Notes on crystals of space group Pm-3m: volume per atom, Debye temperature and Young's modulus

Below you find the volume per atom, Debye temperature and Young's modulus for 10 crystals of space group Pm-3m. The numbers are calculated values. We used PET-MAD-S 1.6 in UPET. Unlike the other columns, the mean atomic mass depends only on the formula.

| crystal | volume per atom (Å³) | elastic Debye temperature (K) | mean atomic mass (u) | Young's modulus (GPa) |
|---|---|---|---|---|
| Mg3BiH3 | 21.7 | 313.72 | 40.70 | 55 |
| Li4BrCl3 | 17.7 | 370.42 | 26.75 | 53 |
| Sc3PbC | 18.8 | 409.93 | 70.82 | 165 |
| Ca4Te3Se | 31.0 | 272.97 | 77.76 | 69 |
| Se | 22.3 | 204.81 | 78.97 | 48 |
| ZnSn3Te4 | 30.3 | 203.03 | 116.49 | 59 |
| Ca4SO3 | 16.5 | 604.34 | 30.05 | 159 |
| Y3PbC | 23.7 | 334.80 | 97.19 | 141 |
| La3PbC | 28.2 | 249.86 | 127.19 | 99 |
| S | 17.1 | 271.41 | 32.06 | 38 |

Compare the mean atomic mass with the Debye temperature. On the whole, a higher mean atomic mass comes with a lower Debye temperature. The tendency does not always hold. For Y3PbC the mean atomic mass is 97.19 u, for S it is 32.06 u. The Debye temperature of Y3PbC is 334.80 K, which is higher than the 271.41 K of S. Of all crystals here, Ca4SO3 has the highest Debye temperature: 604.34 K. ZnSn3Te4 has the lowest Debye temperature: 203.03 K. In the series Sc3PbC 409.93 K, Y3PbC 334.80 K, La3PbC 249.86 K, one element moves down its group. The Debye temperature goes down every time.